With SIESTA, the band gap, shear modulus, elastic constant C12 and elastic constant C11 were computed at the PW91 level for 6 crystals that contain bromine, which are collected in the following table.

| crystal | structure | band gap (eV) | shear modulus (GPa) | C12 (GPa) | C11 (GPa) |
|---|---|---|---|---|---|
| ScV2BrN2 | P-6m2 | 0.00 | 59 | 56.2 | 265.10 |
| KHfPBr2 | P-6m2 | 0.40 | 9 | 54.5 | 57.82 |
| Na3CuBr4 | P-43m | 1.93 | 1 | 21.1 | 24.12 |
| Na3BrCl2 | P-6m2 | 3.99 | 9 | 18.6 | 39.18 |
| SrBr2 | fluorite | 4.35 | 10 | 14.8 | 59.30 |
| Na3LiBr4 | P-43m | 4.41 | 1 | 13.2 | 15.89 |

Sorting the table by band gap in ascending order gives the same sequence of crystals as sorting it by elastic constant C12 in descending order. Among the listed crystals, the band gap of Na3LiBr4 is largest and that of ScV2BrN2 is smallest, with 4.41 eV and 0.00 eV respectively.